Calculated with MACE-MPA-0 in MACE, the shear modulus, maximum zone-centre phonon frequency without LO shift, Poisson's ratio and longitudinal speed of sound of 12 crystals of space group P4/mmm that contain oxygen are collected in the table below.

```
crystal     shear modulus (GPa)  max. phonon at Γ, no LO shift (cm⁻¹)  Poisson's ratio  longitudinal speed of sound (km/s)
HfAl2SnO6                 113.5                                   859             0.25                                6.92
Ba2TaFeO6                  80.9                                   652             0.26                                5.87
RbHf2AlO6                  82.8                                   754             0.26                                6.32
CaSn2PbO6                  81.0                                   752             0.27                                6.03
Sr3Ta2SnO9                 72.8                                   621             0.28                                5.74
Ba2HfTaO6                  79.9                                   575             0.28                                5.61
Ba3ZrRu2O9                 71.4                                   656             0.30                                6.15
KHf2BiO6                   64.7                                   772             0.33                                5.53
Ba2SrRu3O9                 59.5                                   593             0.34                                5.96
BaSrRu2O6                  58.9                                   594             0.34                                6.03
HfWO4                      97.6                                   600             0.34                                6.10
Mg2ZnHgO4                  47.4                                   524             0.34                                5.40
```

The highest maximum zone-centre phonon frequency without LO shift in the table belongs to HfAl2SnO6 (859 cm⁻¹), the lowest to Mg2ZnHgO4 (524 cm⁻¹). Poisson's ratio and maximum zone-centre phonon frequency without LO shift tend to move in opposite directions here: a higher maximum zone-centre phonon frequency without LO shift mostly comes with a lower Poisson's ratio. Not every pair follows this. For KHf2BiO6, the maximum zone-centre phonon frequency without LO shift is higher than for Ba2TaFeO6 (772 cm⁻¹ against 652 cm⁻¹), but the Poisson's ratio is higher (0.33 against 0.26).